**Formation energy and maximum atomic spin moment of crystals of three elements**

For 19 crystals of three elements, formation energy and maximum atomic spin moment as calculated with PBE using VASP 6.6.1.

```
crystal        structure  formation energy (eV/atom)  max. spin moment of an atom (μB)
Mn3Co5C2          P4/mbm                       0.072                               3.4
NiCuPt      half-Heusler                       0.371                               0.7
Fe2GeP             P-6m2                      -0.263                               1.3
V3In9Si         P6_3/mmc                       0.066                               0.0
CoNiCu2             P2/c                       0.048                               1.7
Mn3Au3Sn2           Amm2                       0.089                               3.7
Ti7Ni6Pt15         P-3m1                      -0.752                               0.0
GdInO3              C2/m                      -2.437                               6.8
K2Ni12As7            P-6                      -0.256                               0.0
Nb3Ni2Si           Fd-3m                      -0.400                               0.0
Mn2HgSn2            Cmce                       0.146                               3.3
Cr2Ni12P7            P-6                      -0.479                               2.9
Ga2Ni5P             Pbam                      -0.389                               0.0
Ti2Ni3C4        P6_3/mmc                      -0.014                               0.0
Co8SiGe3           P-6m2                      -0.157                               0.1
ZrHf3Co2           Fd-3m                      -0.277                               0.0
HfFeO3               R-3                      -2.399                               3.6
Y4Ga5Ni9            R-3m                      -0.571                               0.0
BaMn3Sn6            Cmcm                      -0.118                               2.6
```

Crystals that contain manganese (4 of them) average 3.2 μB in maximum atomic spin moment, against 1.1 μB for the others. Here, knowing maximum atomic spin moment says little about formation energy.